### Crystals of space group F-43m that contain nitrogen: calculated lattice parameter a and band gap

The lattice parameter a and band gap reported here for 8 crystals of space group F-43m that contain nitrogen are calculated values. I obtained them with PBE, as implemented in GPAW, and list them in the table.

| crystal | a (Å) | band gap (eV) |
|---|---|---|
| Zr5SiN8 | 8.94 | 0.7 |
| HfSi4GeN8 | 8.15 | 2.7 |
| YFeNi4N8 | 8.28 | 0.0 |
| Ge5SnN8 | 8.47 | 1.4 |
| ZrSi4GeN8 | 8.15 | 2.7 |
| Si4GePbN8 | 8.20 | 1.8 |
| TiSi4GeN8 | 8.03 | 3.0 |
| SiGe5N8 | 8.23 | 1.9 |

I observe a general tendency for the band gap to be smaller in crystals whose lattice parameter a is larger, with some exceptions. An exception is Zr5SiN8: its lattice parameter a of 8.94 Å is larger than that of YFeNi4N8 (8.28 Å), but its band gap is larger, 0.7 eV compared with 0.0 eV. The calculated band gap is smallest for YFeNi4N8, with 0.0 eV, and largest for TiSi4GeN8, with 3.0 eV.